### Summary of volume per atom and formation energy in crystals that contain lanthanum

Using VASP with r2SCAN, we computed volume per atom and formation energy for 10 crystals that contain lanthanum. The values follow.

| crystal | structure | volume per atom (Å³) | formation energy (eV/atom) |
|---|---|---|---|
| La2CuAg | P4/mmm | 25.864 | -0.2003 |
| LaPb3 | Cu3Au type | 30.285 | -0.5612 |
| LaIrGe | I4_1md | 22.709 | -0.9650 |
| LaPd2As2 | I4/mmm | 19.588 | -1.0044 |
| LaTa2AlSe8 | C2 | 26.434 | -1.0132 |
| LaAuTe2 | Pnnm | 35.055 | -1.1512 |
| LaInCu2Te2O2 | P4mm | 19.691 | -1.3691 |
| La4NiO8 | Cmmm | 13.754 | -3.1058 |
| LaY5Ta2O14 | C2/m | 13.398 | -3.7590 |
| LaSc3O6 | Imm2 | 12.588 | -3.7738 |

Broadly, a crystal with a larger volume per atom also has a higher formation energy. One case against the tendency is LaAuTe2 versus La2CuAg: volume per atom 35.055 Å³ against 25.864 Å³, but formation energy -1.1512 eV/atom against -0.2003 eV/atom, so the formation energy of LaAuTe2 is lower. In a further exception, the volume per atom of LaTa2AlSe8 is larger than that of LaIrGe, 26.434 Å³ against 22.709 Å³, while its formation energy is lower, -1.0132 eV/atom against -0.9650 eV/atom.